Young's modulus, elastic constant C33 and elastic constant C11 for a set of crystals that contain sulfur

The table below gives Young's modulus, elastic constant C33 and elastic constant C11 for 17 crystals that contain sulfur, calculated with MACE-MPA-0 using MACE.

\begin{tabular}{lrrr}
\hline
crystal & Young's modulus (GPa) & C33 (GPa) & C11 (GPa) \\
\hline
Cu4Te2SeS (P3m1) & 33.26 & 87.83 & 67 \\
RbPt2S3 (R-3m) & 33.79 & 26.31 & 82 \\
MgHg4S5 (R3m) & 40.62 & 79.07 & 71 \\
La2CoNiS6 (R-3) & 59.26 & 128.92 & 132 \\
Zn4TeSe2S (P3m1) & 59.60 & 107.71 & 84 \\
Mg2Zn3CdS6 (P3m1) & 61.64 & 107.57 & 92 \\
AlGaS3 (R-3) & 62.72 & 150.67 & 148 \\
MgZn2S3 (P3m1) & 67.74 & 119.02 & 108 \\
MgAlGa3CdS8 (R3m) & 75.05 & 141.03 & 132 \\
Zn2SeS (P3m1) & 75.15 & 123.67 & 102 \\
ScBS3 (R-3c) & 81.00 & 89.56 & 135 \\
KNbSO2 (P4mm) & 81.16 & 74.91 & 126 \\
AlGaIn2S6 (P-6m2) & 81.64 & 149.82 & 120 \\
LiInS2 (R-3m) & 83.63 & 83.46 & 121 \\
Mg6ZnS7 (R-3m) & 108.62 & 140.72 & 134 \\
CaTiSO2 (P4/mmm) & 181.01 & 179.37 & 297 \\
Hf2Si2SeS (P4mm) & 220.09 & 173.53 & 258 \\
\hline
\end{tabular}

Across the table, a higher elastic constant C33 tends to go with a higher elastic constant C11. Compare Zn4TeSe2S with KNbSO2. Although Zn4TeSe2S has the higher elastic constant C33 (107.71 GPa, against 74.91 GPa), its elastic constant C11 of 84 GPa is lower than the 126 GPa of KNbSO2. The same happens for AlGaIn2S6 and ScBS3. Although AlGaIn2S6 has a higher elastic constant C33 (149.82 GPa, against 89.56 GPa for ScBS3), its elastic constant C11 is lower, at 120 GPa compared with 135 GPa.